**Calculated Young's modulus, bulk modulus, minimum optical phonon frequency and maximum zone-centre phonon frequency without LO shift of crystals that contain gallium**

Below are the Young's modulus, bulk modulus, minimum optical phonon frequency and maximum zone-centre phonon frequency without LO shift of 9 crystals that contain gallium. All values were calculated with PET-OMat-S, using UPET.

| crystal | structure | Young's modulus (GPa) | bulk modulus (GPa) | min. optical phonon at Γ (cm⁻¹) | max. phonon at Γ, no LO shift (cm⁻¹) |
|---|---|---|---|---|---|
| Ta3Cr3Ga2 | Pmm2 | 215 | 173.9 | 88.62 | 263 |
| GaNi2As | Pmc2_1 | 132 | 125.2 | 91.40 | 273 |
| GdGa2Cu | Cmmm | 111 | 77.3 | 63.99 | 246 |
| Ga3AsPN | P3m1 | 107 | 80.2 | 61.69 | 547 |
| Zn2GaInNi4 | Pmmm | 100 | 138.0 | 67.86 | 255 |
| Al2GaSbP2 | Imm2 | 94 | 66.0 | 69.34 | 401 |
| GaIn7Sb7As | R3m | 45 | 38.8 | 15.57 | 194 |
| GaAs | NiAs type | 33 | 73.9 | 80.79 | 155 |
| Na9Ga4 | Cmcm | 16 | 15.2 | 15.24 | 187 |

The minimum optical phonon frequency ranges from 15.24 cm⁻¹ for Na9Ga4 to 91.40 cm⁻¹ for GaNi2As. Crystals with a higher minimum optical phonon frequency mostly have a higher bulk modulus as well. Compare Al2GaSbP2 with Ga3AsPN: the minimum optical phonon frequency is 69.34 cm⁻¹ and 61.69 cm⁻¹, so Al2GaSbP2 has the higher minimum optical phonon frequency. The bulk modulus of Al2GaSbP2 (66.0 GPa) is nevertheless lower than that of Ga3AsPN (80.2 GPa).